13 crystals of space group P6/mmm were calculated with PBEsol in GPAW. The table gives their volume per atom, maximum atomic spin moment and density.

| crystal | volume per atom (Å³) | max. spin moment of an atom (μB) | density (g/cm³) |
|---|---|---|---|
| ZrRu6Si6 | 14.242 | 0.11 | 7.8 |
| LaRu3Pb2 | 20.532 | 0.21 | 11.5 |
| CeZn5 | 16.706 | 0.46 | 7.7 |
| NaRu3Si2 | 15.839 | 0.47 | 6.7 |
| CaNi5 | 13.197 | 0.50 | 7.0 |
| SrNi5 | 13.878 | 0.50 | 7.6 |
| AgRu3Si2 | 15.342 | 0.60 | 8.4 |
| FeB2 | 7.111 | 0.60 | 6.0 |
| AlCo | 13.732 | 0.65 | 5.2 |
| GaCo | 13.842 | 0.71 | 7.7 |
| FeSi | 12.754 | 1.16 | 5.5 |
| HfFe6Ge6 | 13.058 | 1.31 | 9.3 |
| ZrFe6Ge6 | 13.109 | 1.36 | 8.4 |

The maximum atomic spin moment ranges from 0.11 μB for ZrRu6Si6 to 1.36 μB for ZrFe6Ge6. Crystals with a larger volume per atom mostly have a smaller maximum atomic spin moment. Counterexample: ZrFe6Ge6, volume per atom 13.109 Å³, maximum atomic spin moment 1.36 μB, against FeB2, volume per atom 7.111 Å³, maximum atomic spin moment 0.60 μB. The volume per atom is larger for ZrFe6Ge6, the maximum atomic spin moment larger. With volumes per atom of 13.197 Å³ and 13.058 Å³, CaNi5 and HfFe6Ge6 are almost equal in volume per atom, while their maximum atomic spin moments of 0.50 μB and 1.31 μB differ clearly.